# Computed minimum direct gaps for crystals that contain bismuth

For 11 crystals that contain bismuth, we calculate the minimum direct gaps with PBE, running the calculations in SIESTA, and collect the results in the table below. Before these calculations, r2SCAN relaxes the crystal structures. The mean atomic mass is simple arithmetic on the formula, not an output of the calculations.

| crystal | minimum direct gap (eV) | mean atomic mass (u) |
|---|---|---|
| Ca2AlBiO6 (Fm-3m) | 0.52 | 41 |
| KTi2BiO6 (Fm-3m) | 1.64 | 44 |
| La2Al3BiO9 (P-3m1) | 2.95 | 47 |
| LaAl2BiO6 (P-3m1) | 2.56 | 50 |
| LaAl2BiO6 (R32) | 2.80 | 50 |
| NaZr2BiO6 (P4mm) | 2.80 | 51 |
| ScAlBi2O6 (P4/mmm) | 1.04 | 59 |
| NaPb2BiO6 (P4mm) | 0.64 | 74 |
| Ag3BiS3 (R3c) | 1.42 | 90 |
| ZrCoBi (half-Heusler) | 1.71 | 120 |
| CsMnBi (P4/nmm) | 0.71 | 132 |

La2Al3BiO9 has the largest minimum direct gap in the table, 2.95 eV, while Ca2AlBiO6 has the smallest, 0.52 eV. The minimum direct gap and the mean atomic mass show no clear relation in this table. Among the crystals, 3 contain lanthanum. Their mean minimum direct gap is 2.77 eV, against 1.31 eV for all the others.